## Computed maximum shift of a host atom and outward shift of the neighbours: tin vacancies

Each row of the table below is one of 8 tin vacancies. The columns give the maximum shift of a host atom and outward shift of the neighbours, which we calculated with r2SCAN in the unnamed code.

```
crystal,crystal structure,defect,max. shift of a host atom (Å),mean outward shift of neighbours (Å)
SiGe6Sn5,P31m,"Sn vacancy (site 2 of 2), cell of 35 atoms",2.47,-0.8
Si9GeSn4,R3m,"Sn vacancy (site 1 of 4), cell of 41 atoms",0.55,-0.5
Si7Sn3,R3m,"Sn vacancy (site 1 of 3), cell of 29 atoms",0.55,-0.4
SiSn7,P3m1,"Sn vacancy (site 6 of 7), cell of 31 atoms",0.50,-0.3
SiGe4Sn3,Cm,"Sn vacancy (site 2 of 3), cell of 31 atoms",0.58,-0.2
Pd9Sn2Bi,P4/mmm,"Sn vacancy, cell of 23 atoms",0.10,0.0
SiGe3Sn2N8,R3m,"Sn vacancy (4-fold site), cell of 27 atoms",0.11,0.1
MgSn2Pb2Se5,Imm2,"Sn vacancy (site 2 of 2), cell of 29 atoms",0.30,0.1
```

As a rule, a larger maximum shift of a host atom went along with a smaller outward shift of the neighbours in this table. The rule was a tendency, and it had exceptions. Not all crystals followed this. Compared with the Sn vacancy in Si9GeSn4, the Sn vacancy in SiGe4Sn3 had a larger maximum shift of a host atom, 0.58 Å against 0.55 Å, and still a larger outward shift of the neighbours, −0.2 Å against −0.5 Å.